Each row of the table is one of 11 films with (110) faces. The columns hold ionisation energy and minimum direct gap, and these were computed in CP2K with PBE+D3(BJ). Before these calculations, each structure had been relaxed with PBE.

| crystal | crystal structure | film | ionisation energy (eV) | minimum direct gap (eV) |
|---|---|---|---|---|
| InP(110) | zinc blende | 8.4 Å | 5.263 | 1.219 |
| Ga5Sb3As2(110) | – | 11 Å, As at the surface | 4.625 | 0.470 |
| GaN(110) | zinc blende | 8.0 Å | 5.678 | 1.502 |
| Ga5Bi2Sb3(110) | – | 11 Å, Bi at the surface | 4.088 | 0.525 |
| Ba2S3(110) | I4_1md | 6.5 Å | 4.003 | 1.690 |
| TlAs(110) | – | 9 Å, As at the surface | 4.665 | 0.276 |
| SrCa2F6(110) | Immm | 9.8 Å | 7.826 | 6.575 |
| Cs2PbCl6(110) | Fm-3m | 7.7 Å | 7.326 | 1.753 |
| Al3PN2(110) | Cmc2_1 | 5.0 Å | 5.985 | 2.043 |
| Mg2As2O7(110) | C2/m | 5.2 Å | 7.680 | 2.982 |
| Al2O3(110) | C2/m | 5.7 Å | 7.253 | 3.940 |

Sorting the rows by ionisation energy reveals a pattern. Crystals whose ionisation energy is higher tend to have a minimum direct gap that is larger, though not in every case. The tendency does not hold everywhere. Take TlAs(110) and Ba2S3(110). The ionisation energy of TlAs(110) is 4.665 eV and that of Ba2S3(110) is 4.003 eV, so TlAs(110) has the higher ionisation energy. Even so, the minimum direct gap of TlAs(110) is smaller than that of Ba2S3(110), 0.276 eV compared with 1.690 eV. For the minimum direct gap, the two ends of the range are SrCa2F6(110) and TlAs(110). SrCa2F6(110) sits at the top with 6.575 eV, and TlAs(110) sits at the bottom with 0.276 eV. SrCa2F6(110) has an ionisation energy of 7.826 eV and Mg2As2O7(110) one of 7.680 eV, so the two are nearly equal in this respect. Their minimum direct gap tells a different story: 6.575 eV for SrCa2F6(110), 2.982 eV for Mg2As2O7(110).